## Values of maximum gap near the Fermi level and distance to the site's neighbours calculated for point defects in crystals that contain selenium

The table lists the calculated maximum gap near the Fermi level and distance to the site's neighbours of 17 point defects in crystals that contain selenium. All values were obtained with r2SCAN in VASP 6.6.1.

```
crystal     crystal structure                      defect  max. gap near the Fermi level (eV)  mean distance to neighbours (Å)
SrSe                rock salt   S-doped, cell of 32 atoms                               2.660                           3.0845
Zn2SeS                  P-4m2   I-doped, cell of 32 atoms                               2.077                           2.8104
Zn3Se2S                  P3m1  As-doped, cell of 24 atoms                               1.814                           2.4033
SrCuSeF                P4/nmm   S-doped, cell of 32 atoms                               1.798                           2.3819
Ga2CdSe4                  I-4  Hg-doped, cell of 35 atoms                               1.772                           2.6573
CdSe              zinc blende  Mg-doped, cell of 32 atoms                               1.150                           2.5760
ZnCd3Se4                P-43m  Hg-doped, cell of 32 atoms                               0.990                           2.6806
ZnCd4Se5                I-4m2                       20% P                               0.929                           2.5504
Cd4TeSe2S                Pmm2                       25% P                               0.869                           2.5084
Hf3SeS5                     –               20% As, sheet                               0.669                           2.6978
GeSnSe2S2                   –             16.7% Ga, sheet                               0.655                           2.5642
Pb5Se4S                  Immm                     12.5% P                               0.493                           2.9321
ZnHgSeS                  Pmm2  In-doped, cell of 32 atoms                               0.480                           2.5662
ZrPtSe2S2                   –              8.33% I, sheet                               0.420                           3.1485
Mg5Te3Se2                R-3m  Hg-doped, cell of 30 atoms                               0.373                           2.9684
MgMnCr4Se8              F-43m  Cd-doped, cell of 28 atoms                               0.364                           2.7543
GaCuSe2                 I-42d                      25% Si                               0.225                           2.4607
```

Of the crystals listed, S-doped SrSe has the largest maximum gap near the Fermi level (2.660 eV) and GaCuSe2 with 25% Si the smallest maximum gap near the Fermi level (0.225 eV). For the crystals in the table, the maximum gap near the Fermi level gives no clear indication of the distance to the site's neighbours.